**Calculated mean nearest-neighbour distance and formation energy for crystals of space group C2**

The table below lists mean nearest-neighbour distance and formation energy for 15 crystals of space group C2, all calculated with PBE in SIESTA.

```
crystal    mean nearest-neighbour distance (Å)  formation energy (eV/atom)
LaTa2AlO8                                1.943                      −2.937
HfZnSi2O7                                1.721                      −2.679
HfMoO5                                   1.889                      −2.648
CaZn2O3                                  2.040                      −1.959
Na4IrRuO6                                2.131                      −1.350
Zn2CdO3                                  2.036                      −1.341
ScInN2                                   2.275                      −0.950
HfCoNiSi2                                2.376                      −0.735
AlGa2InP4                                2.426                      −0.415
SiGeSn2S8                                2.256                      −0.376
InAgTeS                                  2.648                      −0.329
GaIn10Sn                                 3.300                       0.020
HfTi                                     2.910                       0.023
Si3Ge                                    2.385                       0.172
Si3C                                     1.946                       0.401
```

Sorting by formation energy mostly sorts by mean nearest-neighbour distance as well: crystals with a higher formation energy generally show a larger mean nearest-neighbour distance. Compare Si3C with HfCoNiSi2: Si3C has the higher formation energy, 0.401 eV/atom against −0.735 eV/atom, and still its mean nearest-neighbour distance is smaller, 1.946 Å against 2.376 Å. GaIn10Sn comes out on top for mean nearest-neighbour distance with 3.300 Å, while HfZnSi2O7 sits at the bottom with 1.721 Å.